# Crystals of space group P-4m2: longitudinal speed of sound, mean nearest-neighbour distance and density

The table covers 6 crystals of space group P-4m2. Their longitudinal speed of sound, mean nearest-neighbour distance and density were obtained from calculations with r2SCAN+D3(BJ) in GPAW 26.7.0.

```
crystal  longitudinal speed of sound (km/s)  mean nearest-neighbour distance (Å)  density (g/cm³)
GaBP2                                   8.0                                 2.11             3.78
Zn2SeS                                  5.0                                 2.36             4.86
GaAlP2                                  7.1                                 2.36             3.24
CdZnS2                                  4.8                                 2.38             4.59
Cd2SeS                                  3.9                                 2.57             5.25
HgCdSe2                                 3.2                                 2.65             6.78
```

Across the table, the longitudinal speed of sound largely falls as the mean nearest-neighbour distance rises. The 3 crystals that contain cadmium have a mean longitudinal speed of sound of 4.0 km/s. For the others, the mean is 6.7 km/s.